We calculated the Young's modulus, elastic constant C13, bulk modulus and volume per atom of 10 crystals that contain tantalum using SevenNet-0 as implemented in SevenNet. The table below collects the values.

| crystal | structure | Young's modulus (GPa) | C13 (GPa) | bulk modulus (GPa) | volume per atom (Å³) |
|---|---|---|---|---|---|
| TaW2C3 | P-6m2 | 323.84 | 233.98 | 334 | 10.98 |
| TaNbN2 | P-6 | 210.76 | 231.12 | 285 | 11.70 |
| TaWMoP3 | R3 | 176.79 | 208.35 | 216 | 14.96 |
| TaNbP2 | P-3m1 | 125.62 | 166.95 | 167 | 16.12 |
| TaAlCoNi | P4mm | 142.32 | 161.20 | 181 | 12.95 |
| Ti2TaSiC2 | P-6m2 | 237.61 | 159.44 | 206 | 12.41 |
| Ta2SeC | P-6m2 | 212.61 | 159.06 | 248 | 14.89 |
| Ba2ZrTaO6 | P4/mmm | 196.05 | 89.28 | 155 | 14.80 |
| TaSi4Ge5 | I-4m2 | 46.01 | 81.92 | 90 | 22.33 |
| Sr2TaFeO6 | P4/mmm | 208.75 | 80.90 | 147 | 13.08 |

- Crystals with a larger volume per atom mostly had a lower Young's modulus.
- A counterexample came from Ta2SeC and TaAlCoNi: with 14.89 Å³ the volume per atom of Ta2SeC was larger than the 12.95 Å³ of TaAlCoNi, but its Young's modulus of 212.61 GPa was higher than 142.32 GPa.
- No crystal in the table exceeded the volume per atom of TaSi4Ge5, which came to 22.33 Å³, and none fell below the 10.98 Å³ of TaW2C3.